Mean nearest-neighbour distances in crystals of space group P3m1

Listed here are 9 crystals of space group P3m1 with their mean nearest-neighbour distances, as calculated with SevenNet-0 in SevenNet 0.13.0. Of the quantities listed, only the mean atomic mass is not a calculated value, because it is given by the formula.

\begin{tabular}{lrr}
\hline
crystal & mean atomic mass (u) & mean nearest-neighbour distance (Å) \\
\hline
CaZn2O3 & 36.47 & 2.036 \\
ScCuS2 & 43.16 & 2.354 \\
Al5GaP6 & 32.54 & 2.382 \\
SiGe3 & 61.49 & 2.443 \\
ScZr3HfAlN2 & 69.01 & 2.461 \\
Al5GaAs6 & 54.51 & 2.479 \\
Ni4Ag5Sn3 & 94.19 & 2.661 \\
Y2CdSe4 & 86.59 & 2.687 \\
Al5GaSb6 & 77.93 & 2.696 \\
\hline
\end{tabular}

The mean nearest-neighbour distance ranges from 2.036 Å for CaZn2O3 to 2.696 Å for Al5GaSb6. On the whole, the mean atomic mass is higher where the mean nearest-neighbour distance is larger. The tendency does not hold for Al5GaSb6 and Ni4Ag5Sn3: with 2.696 Å the mean nearest-neighbour distance of Al5GaSb6 is larger than the 2.661 Å of Ni4Ag5Sn3, while the mean atomic mass of Al5GaSb6, 77.93 u, is lower than that of Ni4Ag5Sn3, 94.19 u. In the series Al5GaP6 2.382 Å, Al5GaAs6 2.479 Å, Al5GaSb6 2.696 Å a single element is replaced by the next one down its group each time, and each replacement raises the mean nearest-neighbour distance.